Calculated values of volume per atom and density of states near the Fermi level are given for 9 crystals of four elements. All calculations were carried out in VASP at the r2SCAN level.

| crystal | structure | volume per atom (Å³) | DOS within 0.2 eV of the Fermi level (states/eV per atom) |
|---|---|---|---|
| AlB3SbN3 | Cm | 12.4 | 0.095 |
| Ba2HgGeO5 | Pmm2 | 17.3 | 0.136 |
| CdHg2SnS4 | Pmmm | 21.6 | 0.172 |
| CoNiRuSi6 | P3m1 | 13.4 | 0.314 |
| Hf2NbVC4 | Pmmm | 11.3 | 0.374 |
| Cs2SBrF6 | Fm-3m | 21.5 | 0.414 |
| ZrHfCo4Si4 | P4/mmm | 13.2 | 0.447 |
| Ni3CuAg2Sn2 | Pm | 14.7 | 0.466 |
| TaNbCo2Ru2 | Imm2 | 13.9 | 1.304 |

Among the listed crystals, the density of states near the Fermi level of TaNbCo2Ru2 is highest and that of AlB3SbN3 is lowest, with 1.304 states/eV per atom and 0.095 states/eV per atom respectively. From these values, no systematic dependence of the volume per atom on the density of states near the Fermi level can be identified. When the table is divided into the 3 crystals that contain cobalt and the rest, mean values of the density of states near the Fermi level of 0.688 states/eV per atom and 0.276 states/eV per atom are found.